## Calculated ionisation energy, band gap and electron affinity of sheets that contain oxygen

In this table, 9 sheets that contain oxygen appear with their ionisation energy, band gap and electron affinity. None of the numbers were measured. All were calculated with r2SCAN+rVV10 in VASP 6.6.1. For the crystal structures, a prior relaxation with r2SCAN+D3(BJ) was used.

| crystal | form | ionisation energy (eV) | band gap (eV) | electron affinity (eV) |
|---|---|---|---|---|
| VClO | 2 layers | 5.75 | 0.18 | 5.6 |
| Ge3Sb2O9 | 2 layers | 5.89 | 3.89 | 2.0 |
| LaIO | single layer | 6.89 | 3.94 | 3.0 |
| LuBiS2O | 2 layers | 4.92 | 0.75 | 4.2 |
| SbPO4 | 2 layers | 6.70 | 4.60 | 2.1 |
| AlHO2 | 2 layers | 5.97 | 5.16 | 0.8 |
| ZnCdH4O4 | 2 layers | 4.27 | 2.68 | 1.6 |
| SbAsO4 | 2 layers | 6.73 | 3.92 | 2.8 |
| Tl2O | single layer | 5.05 | 1.19 | 3.9 |

The highest ionisation energy in the table belongs to LaIO, at 6.89 eV, and the lowest to ZnCdH4O4, at 4.27 eV. On the whole, ionisation energy follows band gap: where the band gap is larger, the ionisation energy tends to be higher. For ZnCdH4O4 and VClO the tendency is reversed: band gap 2.68 eV against 0.18 eV, ionisation energy 4.27 eV against 5.75 eV, so ZnCdH4O4 has the larger band gap but the lower ionisation energy. With a band gap of 5.16 eV against 3.94 eV for LaIO, AlHO2 has the larger band gap of the two. Here too the tendency fails, since the ionisation energy of AlHO2 (5.97 eV) is lower than that of LaIO (6.89 eV). Averaged over the 3 crystals that contain antimony, the ionisation energy is 6.44 eV, against 5.47 eV for the rest.